Calculations with PBEsol in VASP gave minimum direct gap, mean nearest-neighbour distance and density for 9 crystals of space group P6_3/mcm, as tabulated below. The mean atomic mass needs no calculation. It is fixed by the formula.

| crystal | mean atomic mass (u) | minimum direct gap (eV) | mean nearest-neighbour distance (Å) | density (g/cm³) |
|---|---|---|---|---|
| Sr6GaN5 | 55.5 | 0.24 | 2.345 | 4.500 |
| Ba5As3H | 101.4 | 0.42 | 3.180 | 5.310 |
| Sr5As3H | 73.8 | 0.59 | 2.994 | 4.603 |
| Sr6GaAs5 | 80.8 | 0.86 | 2.828 | 4.049 |
| Tl2CO3 | 78.1 | 0.98 | 1.816 | 7.979 |
| Cs2CO3 | 54.3 | 3.40 | 1.901 | 4.529 |
| Rb2CO3 | 38.5 | 3.82 | 1.834 | 3.771 |
| Li2CO3 | 12.3 | 4.11 | 1.573 | 2.545 |
| Na2CO3 | 17.7 | 4.67 | 1.670 | 2.696 |

Crystals with a larger mean nearest-neighbour distance mostly have a smaller minimum direct gap. The tendency does not hold for Sr5As3H and Sr6GaN5. With mean nearest-neighbour distance values of 2.994 Å and 2.345 Å, the minimum direct gap of Sr5As3H is larger: 0.59 eV against 0.24 eV.